The table lists the maximum atomic spin moment and maximum gap near the Fermi level of 11 point defects in crystals that contain caesium, calculated with PBE in VASP.

```
crystal	crystal structure	defect	max. spin moment of an atom (μB)	max. gap near the Fermi level (eV)
CsAlO2	Fd-3m	Zn-doped, cell of 32 atoms	0.132	4.003
CsK3Br4	Im-3m	12.5% Se	0.471	2.812
CsCaCl3	Cmmm	25% Y, −1.5% biaxial strain in the (110) plane	0.521	4.994
CsTlSnF6	P3m1	F interstitial, cell of 28 atoms	0.386	3.083
CsF	rock salt	F vacancy, cell of 31 atoms	0.019	4.437
Cs2SrV4O12	P4/mmm	8.33% F	0.378	2.121
CsRbZrCl6	F-43m	Rb vacancy, cell of 35 atoms	0.035	3.671
CsI3	Pnma	25% Ba	0.325	2.014
CsCdF3	R-3m	14.3% Au, +3% biaxial strain in the (111) plane	0.593	1.088
CsHF2	I4/mcm	H vacancy, cell of 31 atoms	0.446	4.652
Cs2Tl2Cl3F3	R3m	Si-doped, cell of 30 atoms	0.268	1.410
```

No clear tendency links the maximum gap near the Fermi level of these crystals to their maximum atomic spin moment. Of all entries, CsCaCl3 with 25% Y has the largest maximum gap near the Fermi level, 4.994 eV, and CsCdF3 with 14.3% Au the smallest, 1.088 eV.